For 10 point defects in crystals that contain magnesium, I calculated gap between filled and empty levels and maximum atomic spin moment with WC in SIESTA, and the table collects them. For the structures themselves, a prior relaxation with r2SCAN was used.

```
crystal     crystal structure                                      defect  gap between filled and empty levels (eV)  max. spin moment of an atom (μB)
MgZnSn4O10               Amm2                                       10% N                                      0.34                              0.65
MgSe                 wurtzite                  Sb-doped, cell of 48 atoms                                      0.25                              0.56
MgTiO3                    R-3                                     16.7% P                                      0.23                              0.61
K2MgZnF6                Fm-3m                                      25% Tl                                      0.21                              0.38
MgSiO3                   C2/c                                      25% Sb                                      0.02                              0.27
Mg2Si            antifluorite                Si vacancy, cell of 47 atoms                                      0.00                              0.00
MgO2                     Pa-3                  Li-doped, cell of 48 atoms                                      0.00                              0.08
MgInAg2F7                Imma                  Hg-doped, cell of 44 atoms                                      0.00                              0.31
MgIn2O4                spinel                Mg vacancy, cell of 27 atoms                                      0.00                              0.47
Mg7ZnO8                  Cmmm  Mg vacancy (site 3 of 4), cell of 63 atoms                                      0.00                              0.23
```

By and large, the gap between filled and empty levels is larger for crystals whose maximum atomic spin moment is larger. Compare the Mg vacancy in MgIn2O4 with MgSiO3 with 25% Sb: the Mg vacancy in MgIn2O4 has the larger maximum atomic spin moment, 0.47 μB against 0.27 μB, while its gap between filled and empty levels of 0.00 eV is smaller than the 0.02 eV of MgSiO3 with 25% Sb. For the Si vacancy in Mg2Si the maximum atomic spin moment is 0.00 μB, the smallest in the set, whereas MgZnSn4O10 with 10% N reaches 0.65 μB, the largest.